## Crystals that contain iridium, calculated formation energy, mean nearest-neighbour distance and degree of spin polarisation near the Fermi level

10 crystals that contain iridium. Columns: formation energy, mean nearest-neighbour distance and degree of spin polarisation near the Fermi level. Values calculated with r2SCAN, run in VASP.

```
crystal,formation energy (eV/atom),mean nearest-neighbour distance (Å),degree of spin polarisation (%)
CoCuRhIr (P3m1),0.02,2.578,17.7
AuIr (CsCl type),0.64,2.747,7.9
NbCo2Ir (Heusler),-0.14,2.608,15.2
Ga4CoIr3 (Im-3m),-0.39,2.599,34.0
Al4CoPtIr2 (Cmmm),-0.94,2.543,41.6
TiIrO3 (R3c),-1.87,1.989,99.4
Al3Co2Ir (P4/mmm),-0.74,2.485,43.2
HfFeIr6 (Fm-3m),-0.41,2.749,31.5
Ca2IrSnO6 (P4/mmm),-1.99,2.141,30.6
CoNiCuIr (P3m1),0.07,2.493,51.5
```

In most rows a higher degree of spin polarisation near the Fermi level goes with a smaller mean nearest-neighbour distance. Counterexample: degree of spin polarisation near the Fermi level of Al4CoPtIr2 is higher than that of Ca2IrSnO6 (41.6 %, 30.6 %), yet the mean nearest-neighbour distance of Al4CoPtIr2 is larger (2.543 Å, 2.141 Å).